## Volume per atom and density in a set of crystals that contain molybdenum

Below are the volume per atom and density of 11 crystals that contain molybdenum. We calculated them with PBE, using VASP. Unlike the other values, the mean atomic mass is simply worked out from the formula.

```
crystal     structure  mean atomic mass (u)  volume per atom (Å³)  density (g/cm³)
Ta6Mo           Im-3m                 168.8                 25.35             11.1
Mo3Se4            R-3                  86.2                 22.13              6.5
PtMo2        P6_3/mmc                 129.0                 17.59             12.2
Cs2LiMoF6       Fm-3m                  48.3                 16.94              4.7
Mo3Si        P6_3/mmc                  79.0                 15.03              8.7
LiMo3      Cu3Au type                  73.7                 14.85              8.2
Ru3Mo2          P-6m2                  99.0                 14.58             11.3
MoH3             Cmmm                  24.7                 11.25              3.7
MoH3           P6_3/m                  24.7                  6.77              6.1
MoH3             R-3c                  24.7                  6.60              6.2
MoH6               P4                  14.6                  6.27              3.9
```

The highest density belongs to PtMo2, with 12.2 g/cm³. The lowest density belongs to MoH3 (Cmmm), with 3.7 g/cm³. On the whole, a crystal with a higher density also has a higher mean atomic mass. This is a tendency, not a law. MoH3 (R-3c) is an exception. Its density is higher than that of Cs2LiMoF6 (6.2 g/cm³ against 4.7 g/cm³). Yet its mean atomic mass is lower: 24.7 u against 48.3 u. Cs2LiMoF6 has the heavier atoms, yet it is the less dense of the two. The reason is space. Its volume per atom is 16.94 Å³, against 6.60 Å³ for MoH3 (R-3c). Density is mean atomic mass over volume per atom, so this settles it.